# Computed lattice parameter a and density of states near the Fermi level for crystals of the CsCl type

Using PBEsol in VASP, we calculated the lattice parameter a and density of states near the Fermi level of 10 crystals of the CsCl type, and the results are listed below.

| crystal | a (Å) | DOS within 0.2 eV of the Fermi level (states/eV per atom) |
|---|---|---|
| LiNi | 2.7749 | 0.82 |
| ZnFe | 2.8764 | 1.07 |
| BeAu | 2.9278 | 0.23 |
| CuPt | 2.9756 | 1.04 |
| VRe | 3.0059 | 0.48 |
| HfTi | 3.3493 | 2.12 |
| ScAu | 3.3568 | 0.76 |
| NaAg | 3.4919 | 0.28 |
| YAu | 3.5474 | 0.61 |
| LaAu | 3.7128 | 0.92 |

Of all entries, HfTi has the highest density of states near the Fermi level at 2.12 states/eV per atom, and BeAu has the lowest density of states near the Fermi level at 0.23 states/eV per atom. There is no obvious link between density of states near the Fermi level and lattice parameter a among these crystals.